**Results for crystals that contain titanium: density, formation energy and mean nearest-neighbour distance**

For this sheet I ran MS2 calculations in VASP 6.6.1 on 10 crystals that contain titanium. The table gives the resulting density, formation energy and mean nearest-neighbour distance.

```
crystal            density (g/cm³)  formation energy (eV/atom)  mean nearest-neighbour distance (Å)
HfTiSi2O8 (I-4m2)              5.6                     -3.1485                                1.694
MgTiO3 (P4mm)                  3.2                     -2.8725                                1.889
ZrTi3O8 (P-42m)                5.0                     -3.2268                                1.924
ZrHf2TiO8 (P-42m)              8.1                     -3.5476                                1.997
TiNbPb2O6 (Pmm2)               8.4                     -2.2569                                2.083
KLaTi2O6 (I-42m)               5.2                     -3.2214                                2.090
Sr2TiPbO6 (Amm2)               6.3                     -2.5405                                2.091
TiSnPb2O6 (Fm-3m)              8.8                     -2.0308                                2.136
Hf2TiC3 (P-3m1)               10.5                     -0.9399                                2.251
TiNbRu2 (P4/mmm)               9.5                     -0.4991                                2.661
```

I find the highest density for Hf2TiC3 (10.5 g/cm³) and the lowest for MgTiO3 (3.2 g/cm³). Crystals with a higher density mostly have a larger mean nearest-neighbour distance as well. I note an exception in HfTiSi2O8 and ZrTi3O8: HfTiSi2O8 has the higher density (5.6 g/cm³, against 5.0 g/cm³ for ZrTi3O8), while its mean nearest-neighbour distance of 1.694 Å is smaller than the 1.924 Å of ZrTi3O8.